The table below lists the formation energy, mean nearest-neighbour distance, effective hole mass and band gap of 8 crystals that contain indium, calculated with PBEsol+D3(BJ) in GPAW.

| crystal | structure | formation energy (eV/atom) | mean nearest-neighbour distance (Å) | hole mass (mₑ) | band gap (eV) |
|---|---|---|---|---|---|
| AlInCu2O4 | P2/m | −1.551 | 1.8830 | 1.104 | 1.12 |
| Ga2InP3 | P3m1 | −0.260 | 2.3777 | 0.205 | 1.06 |
| GaInS2 | R3m | −0.646 | 2.4191 | 0.268 | 0.97 |
| GaInS2 | P-6m2 | −0.651 | 2.4199 | 0.282 | 0.99 |
| Al2InAs2P | I-4m2 | −0.311 | 2.4351 | 0.215 | 1.24 |
| Al2GaIn3As3P3 | Cm | −0.226 | 2.4480 | 0.148 | 0.63 |
| Al4GaInAs6 | C222 | −0.301 | 2.4523 | 0.197 | 1.30 |
| AlIn2AsP2 | P3m1 | −0.222 | 2.4673 | 0.164 | 0.78 |

At 1.104 mₑ, the effective hole mass of AlInCu2O4 is the largest listed, whereas that of Al2GaIn3As3P3, at 0.148 mₑ, is the smallest. Crystals with a larger effective hole mass tend to have a lower formation energy, though the trend is not strict. Among the crystals that break the pattern are Ga2InP3 and Al4GaInAs6, where a larger effective hole mass for Ga2InP3 (0.205 mₑ against 0.197 mₑ) goes with a higher formation energy (−0.260 eV/atom against −0.301 eV/atom). A mean effective hole mass of 0.181 mₑ is found for the 4 crystals that contain arsenic, compared with 0.465 mₑ for all other entries.